**Worked example: distance to the site's neighbours, substitution energy, change in volume per atom and maximum gap near the Fermi level of point defects in crystals that contain sulfur**

Below you will find 9 point defects in crystals that contain sulfur, together with their distance to the site's neighbours, substitution energy, change in volume per atom and maximum gap near the Fermi level. These numbers were calculated using the unnamed plane-wave code and rVV10.

```
crystal	crystal structure	defect	mean distance to neighbours (Å)	substitution energy (eV)	change in volume (%)	max. gap near the Fermi level (eV)
SnS2	CdI2 type	Ni-doped, cell of 27 atoms	2.365	0.95	-2.35	0.557
W2SeS3	P3m1	P-doped, cell of 24 atoms	2.453	1.66	-0.41	0.713
SiS2	P2_1/c	In-doped, cell of 36 atoms	2.496	1.93	1.79	2.708
Sb2S3	Pnma	Au-doped, cell of 40 atoms	2.572	1.88	-0.02	0.464
WS2	P6_3/mmc	Te-doped, cell of 24 atoms	2.596	5.93	3.87	0.264
GaS	R-3m	Sb-doped, cell of 52 atoms	2.606	2.39	1.52	0.723
GeS	Pnma	Se-doped, cell of 32 atoms	2.611	0.38	0.86	1.312
Ge4SnTe4S	R3m	Br-doped, cell of 30 atoms	3.037	-0.08	-0.96	0.659
Bi4Se3S3	Pm	Pb-doped, cell of 40 atoms	3.095	0.46	0.20	1.143
```

Of the crystals in the table, Te-doped WS2 has the highest substitution energy, at 5.93 eV, and Br-doped Ge4SnTe4S has the lowest, at -0.08 eV. As a rule, crystals with a higher substitution energy also have a larger change in volume per atom, though there are exceptions. Compare P-doped W2SeS3 with Se-doped GeS. Although P-doped W2SeS3 has the higher substitution energy of the two (1.66 eV and 0.38 eV), its change in volume per atom of -0.41 % is smaller than the 0.86 % of Se-doped GeS.

All defects here are neutral. Their energies refer to atoms exchanged with the pure elements.